For 11 crystals of space group I4mm, the density and mean nearest-neighbour distance were calculated with rVV10 in the unnamed code, and the results are collected in the table. Mean atomic masses are given for reference. They follow from the chemical formulas and are not results of the calculations.

| crystal | mean atomic mass (u) | density (g/cm³) | mean nearest-neighbour distance (Å) |
|---|---|---|---|
| HfPdPbO4 | 79.44 | 9.21 | 2.05 |
| Cd3NiO4 | 57.49 | 7.39 | 2.06 |
| Mg5CdPb6O12 | 69.55 | 6.34 | 2.17 |
| SrPb3O4 | 96.65 | 8.06 | 2.38 |
| CdAgSb3 | 117.11 | 7.14 | 2.95 |
| HfPtPbO4 | 92.11 | 10.38 | 2.04 |
| Cd3PbO4 | 76.05 | 7.28 | 2.27 |
| Zr4Ti4Ag3Hg | 90.05 | 7.54 | 2.89 |
| HfNiPbO4 | 72.63 | 9.20 | 2.02 |
| CdPdSb3 | 116.82 | 7.62 | 2.90 |
| CdNiSb3 | 107.28 | 7.01 | 2.73 |

- The mean nearest-neighbour distance ranges from 2.02 Å for HfNiPbO4 to 2.95 Å for CdAgSb3.
- Crystals with a larger mean nearest-neighbour distance tend to have a higher mean atomic mass as well.
- The trend does not hold everywhere. Compared with HfPtPbO4, Mg5CdPb6O12 has a larger mean nearest-neighbour distance (2.17 Å against 2.04 Å), but its mean atomic mass is lower (69.55 u against 92.11 u).
- The mean nearest-neighbour distance does not settle the mean atomic mass, as Cd3NiO4 and HfPtPbO4 show. Their mean nearest-neighbour distance is close (2.06 Å against 2.04 Å), while their mean atomic mass is 57.49 u against 92.11 u.
- Along HfNiPbO4 2.02 Å, HfPdPbO4 2.05 Å, HfPtPbO4 2.04 Å, one element changes down a single group, and the mean nearest-neighbour distance goes up and down rather than in one direction.